**Data set: band gap and density of crystals of space group R-3 that contain oxygen**

This data set lists the band gap and density of 11 crystals of space group R-3 that contain oxygen, all calculated with PBEsol in VASP.

| crystal | band gap (eV) | density (g/cm³) |
|---|---|---|
| LiTi8O13 | 0.000 | 4.21 |
| BaNi2As2O8 | 1.510 | 5.35 |
| ZnCoO3 | 0.000 | 6.14 |
| LaFe2BiO6 | 0.241 | 6.24 |
| La2MnZnO6 | 1.750 | 7.07 |
| ZrCu2WO6 | 0.481 | 7.40 |
| LiTa2AgO6 | 1.852 | 8.36 |
| HfCu2WO6 | 0.535 | 8.81 |
| Hf3SiO8 | 3.091 | 9.39 |
| Ir3RuO8 | 0.000 | 11.64 |
| Ir3WO8 | 0.000 | 12.52 |

In this table, the band gap and the density show no clear relation to each other.